For this sheet I ran WC calculations in SIESTA on 7 crystals of space group R-3. The table gives the resulting minimum direct gaps. Before these calculations, I relaxed the crystal structures with PBEsol. I obtained the mean atomic mass from the formula of each crystal, not from the calculations.

```
crystal,minimum direct gap (eV),mean atomic mass (u)
ZrMnO3,2.065,38.83
Li16Ta2As8O,1.837,40.31
Li16Ta2P8O,1.896,27.29
TiZnO3,3.116,32.25
Li16Ta2N8O,3.510,22.26
LiNbS3,1.032,39.21
LiVF3,2.169,22.98
```

In most cases, the crystal with the larger minimum direct gap has the lower mean atomic mass. One counterexample is ZrMnO3 compared with Li16Ta2P8O. Its minimum direct gap is larger (2.065 eV versus 1.896 eV), while its mean atomic mass is higher (38.83 u versus 27.29 u). Among these crystals, the minimum direct gap of Li16Ta2N8O is largest, at 3.510 eV, while that of LiNbS3 is smallest, at 1.032 eV.